## Crystals that contain carbon: Fermi velocity and density of states near the Fermi level

In this exercise we work with 19 crystals that contain carbon, whose Fermi velocity and density of states near the Fermi level were computed at the PBEsol level in FLEUR. Structural relaxation was not part of these runs: it had been done before with r2SCAN. Only the mean atomic mass was obtained without calculation, simply from the formula.

```
crystal  structure  mean atomic mass (u)  mean Fermi velocity (×10⁵ m/s)  DOS within 0.2 eV of the Fermi level (states/eV per atom)
NbC        WC type                 52.46                            3.58                                                        0.8
TiMoSiC        R3m                 45.98                            3.40                                                        0.8
TiMoC          R3m                 51.94                            2.58                                                        0.7
NbMoC2        Pmm2                 53.22                            3.55                                                        0.6
V2GaC         R-3m                 45.90                            3.16                                                        0.6
GaMo2C         R3m                 68.41                            4.50                                                        0.5
V2C      CdI2 type                 37.96                            2.16                                                        0.5
AlWC2         P3m1                 58.71                            3.25                                                        0.4
Nb2BC         R-3m                 52.16                            4.96                                                        0.4
TiMoCN         R3m                 42.46                            5.23                                                        0.4
Ti2AlC        R-3m                 33.68                            3.94                                                        0.4
TaSiC2        Pmm2                 58.26                            3.86                                                        0.3
ZrTiCN         R3m                 41.28                            6.50                                                        0.3
HfNbC2      P4/mmm                 73.85                            6.95                                                        0.3
Hf2GaC        R-3m                109.68                            6.07                                                        0.3
GaBC         P-6m2                 30.85                            7.56                                                        0.3
Zr2CN         R-3m                 52.12                            8.07                                                        0.3
Ta2C     CdI2 type                124.64                            4.51                                                        0.2
Si3C          P3m1                 24.07                            5.15                                                        0.2
```

The Fermi velocity ranges from 2.16 ×10⁵ m/s for V2C up to 8.07 ×10⁵ m/s for Zr2CN. Next, set density of states near the Fermi level against Fermi velocity. On the whole, the crystals with a higher density of states near the Fermi level are those with a lower Fermi velocity. NbC runs against this trend. Its density of states near the Fermi level is higher than that of V2C (0.8 states/eV per atom against 0.5 states/eV per atom), yet its Fermi velocity is higher (3.58 ×10⁵ m/s against 2.16 ×10⁵ m/s). If only the 3 crystals that contain nitrogen are taken, the mean Fermi velocity is 6.60 ×10⁵ m/s. Without them it is 4.32 ×10⁵ m/s.